Table of elastic constant C33, heat capacity at 300 K and elastic constant C12 for crystals of space group I-4m2 that contain sulfur

The elastic constant C33, heat capacity at 300 K and elastic constant C12 below were calculated for 8 crystals of space group I-4m2 that contain sulfur with PET-OMAD-S, using UPET.

```
crystal	C33 (GPa)	isobaric heat capacity at 300 K (J/(K·mol of atoms))	C12 (GPa)
Cd3Te2S	54.0	24.07	26
MgCd2Te2S	53.0	23.76	25
Zn2HgSe2S	83.3	23.65	33
Zn2CdSe2S	85.7	23.58	32
MgZn2Se2S	82.4	23.20	29
Zn2CdS3	94.5	22.84	35
Mg2CdS3	68.0	22.45	36
Be2CdS3	134.6	20.26	31
```

Cd3Te2S has the highest heat capacity at 300 K in the table, 24.07 J/(K·mol of atoms), and Be2CdS3 the lowest heat capacity at 300 K, 20.26 J/(K·mol of atoms). On the whole, the heat capacity at 300 K is lower where the elastic constant C33 is higher. Zn2CdSe2S and Mg2CdS3 are an exception. With 85.7 GPa against 68.0 GPa, Zn2CdSe2S has the higher elastic constant C33, yet its heat capacity at 300 K of 23.58 J/(K·mol of atoms) is higher than the 22.45 J/(K·mol of atoms) of Mg2CdS3.